Sheets that contain carbon: calculated density of states near the Fermi level and energy above the bulk

Here we give the density of states near the Fermi level and energy above the bulk for 11 sheets that contain carbon. These are calculated values, obtained with rev-vdW-DF2 in Quantum ESPRESSO 7.5.

```json
[
  {"crystal": "VInGeC", "form": "2 layers", "DOS within 0.2 eV of the Fermi level (states/eV per atom)": 0.412, "energy above the bulk (J/m²)": 0.5},
  {"crystal": "Pb3SeC", "form": "2 layers", "DOS within 0.2 eV of the Fermi level (states/eV per atom)": 0.423, "energy above the bulk (J/m²)": 0.5},
  {"crystal": "GaCCl", "form": "single layer", "DOS within 0.2 eV of the Fermi level (states/eV per atom)": 0.123, "energy above the bulk (J/m²)": 0.3},
  {"crystal": "GePbTeC", "form": "single layer", "DOS within 0.2 eV of the Fermi level (states/eV per atom)": 0.233, "energy above the bulk (J/m²)": 0.5},
  {"crystal": "SiSnPbC", "form": "2 layers", "DOS within 0.2 eV of the Fermi level (states/eV per atom)": 0.274, "energy above the bulk (J/m²)": 0.3},
  {"crystal": "Ti2Te2C", "form": "3 layers", "DOS within 0.2 eV of the Fermi level (states/eV per atom)": 0.788, "energy above the bulk (J/m²)": 0.3},
  {"crystal": "Si4SnPbC4", "form": "single layer", "DOS within 0.2 eV of the Fermi level (states/eV per atom)": 0.180, "energy above the bulk (J/m²)": 0.5},
  {"crystal": "B2TeC", "form": "4 layers", "DOS within 0.2 eV of the Fermi level (states/eV per atom)": 0.223, "energy above the bulk (J/m²)": 0.7},
  {"crystal": "YCI", "form": "single layer", "DOS within 0.2 eV of the Fermi level (states/eV per atom)": 0.300, "energy above the bulk (J/m²)": 0.3},
  {"crystal": "Nb2CS2", "form": "3 layers", "DOS within 0.2 eV of the Fermi level (states/eV per atom)": 0.316, "energy above the bulk (J/m²)": 0.4},
  {"crystal": "Ge2PbC3", "form": "single layer", "DOS within 0.2 eV of the Fermi level (states/eV per atom)": 0.172, "energy above the bulk (J/m²)": 0.5}
]
```

Across the table, the energy above the bulk does not follow the density of states near the Fermi level in any obvious way. The density of states near the Fermi level ranges from 0.123 states/eV per atom for GaCCl to 0.788 states/eV per atom for Ti2Te2C.